### Results for crystals that contain aluminium: band gap, density and mean nearest-neighbour distance

Using the unnamed code, the band gap, density and mean nearest-neighbour distance of 12 crystals that contain aluminium were calculated with r2SCAN+D3(BJ). The results are tabulated below.

```
crystal        structure  band gap (eV)  density (g/cm³)  mean nearest-neighbour distance (Å)
AlS             P6_3/mmc           1.88              2.3                                2.305
Al2PN              P-4m2           0.00              2.8                                2.055
TiAl5                R32           0.00              3.2                                2.736
Al2O3                R-3           6.99              3.8                                1.841
Al3InSe4              P1           1.67              4.0                                2.457
ScAlO3              R-3c           4.53              4.3                                1.905
ScAlN2              R-3m           1.16              4.3                                2.106
NbAlO4              C2/m           4.05              4.4                                1.855
AlGa2SbAs2          P3m1           0.15              4.9                                2.477
Al2Te5              C2/m           1.19              5.1                                2.660
Zr3TiAl3Ga            Pm           0.00              5.4                                2.867
AlGa2Tl3TeSe5         Cm           0.67              6.3                                2.508
```

At the top of the range in mean nearest-neighbour distance stands Zr3TiAl3Ga with 2.867 Å. At the bottom stands Al2O3 with 1.841 Å. Crystals with a larger band gap mostly have a smaller mean nearest-neighbour distance. An exception is seen for Al2Te5 and Al2PN: Al2Te5 has the larger band gap of the two (1.19 eV against 0.00 eV), yet its mean nearest-neighbour distance is larger (2.660 Å against 2.055 Å).